## Mean nearest-neighbour distance, band gap and density across crystals of space group P3m1

For 10 crystals of space group P3m1, the table gives the mean nearest-neighbour distance, band gap and density as calculated with revTPSS in VASP 6.6.1.

\begin{tabular}{lrrr}
\hline
crystal & mean nearest-neighbour distance (Å) & band gap (eV) & density (g/cm³) \\
\hline
ScAlN2 & 1.95 & 3.07 & 3.3 \\
ScBN2 & 1.70 & 2.02 & 3.4 \\
GaIn2P3 & 2.46 & 0.63 & 4.5 \\
ScGaN2 & 2.00 & 1.95 & 4.5 \\
InAlSb2 & 2.72 & 0.63 & 5.0 \\
ScInN2 & 2.13 & 1.26 & 5.1 \\
GaIn2As3 & 2.55 & 0.00 & 5.4 \\
InBN2 & 1.71 & 0.58 & 6.0 \\
MnCdTeSe & 2.81 & 0.00 & 6.6 \\
WMo7N8 & 2.15 & 0.00 & 10.0 \\
\hline
\end{tabular}

Along ScBN2 2.02 eV, ScAlN2 3.07 eV, ScGaN2 1.95 eV, ScInN2 1.26 eV, one element descends its group, while the band gap follows no consistent direction. In most cases, the crystal with the higher density has the smaller band gap. The tendency does not hold for ScInN2 and GaIn2P3. With a density of 5.1 g/cm³, ScInN2 exceeds GaIn2P3 (4.5 g/cm³) in this respect, but its band gap of 1.26 eV is larger than that of GaIn2P3, which is 0.63 eV.